## Calculated effective electron mass, ionisation energy and electron affinity for sheets that contain oxygen

The rows hold 12 sheets that contain oxygen. Their effective electron mass, ionisation energy and electron affinity are calculated values, obtained with r2SCAN+D3(BJ) in VASP.

| crystal | form | electron mass (mₑ) | ionisation energy (eV) | electron affinity (eV) |
|---|---|---|---|---|
| MgMn2O8 | single layer | 5.2 | 8.74 | 6.68 |
| PtO2 | single layer | 1.4 | 7.33 | 5.30 |
| CdMoTeO6 | single layer | 1.1 | 8.30 | 4.71 |
| ScHO2 | single layer | 0.8 | 5.42 | 0.69 |
| Cu2SO4 | 2 layers | 0.8 | 5.24 | 3.31 |
| CaH2O2 | single layer | 0.8 | 5.21 | 0.75 |
| Sb2S2O | single layer | 0.6 | 5.55 | 3.33 |
| AgBiCl2O | single layer | 0.5 | 4.97 | 3.59 |
| PbO | single layer | 0.4 | 5.00 | 1.85 |
| Ge2CO2 | 2 layers | 0.3 | 7.76 | 5.65 |
| SnO2 | 2 layers | 0.3 | 8.67 | 5.64 |
| LuBiS2O | single layer | 0.1 | 4.89 | 3.90 |

Crystals with a larger electron affinity tend to have a higher ionisation energy. LuBiS2O and ScHO2 go against this. LuBiS2O has the larger electron affinity (3.90 eV against 0.69 eV) but the lower ionisation energy (4.89 eV against 5.42 eV). Split the table. The 3 crystals that contain sulfur average 5.23 eV in ionisation energy, the remaining ones 6.82 eV. The ionisation energy ranges from 4.89 eV for LuBiS2O to 8.74 eV for MgMn2O8.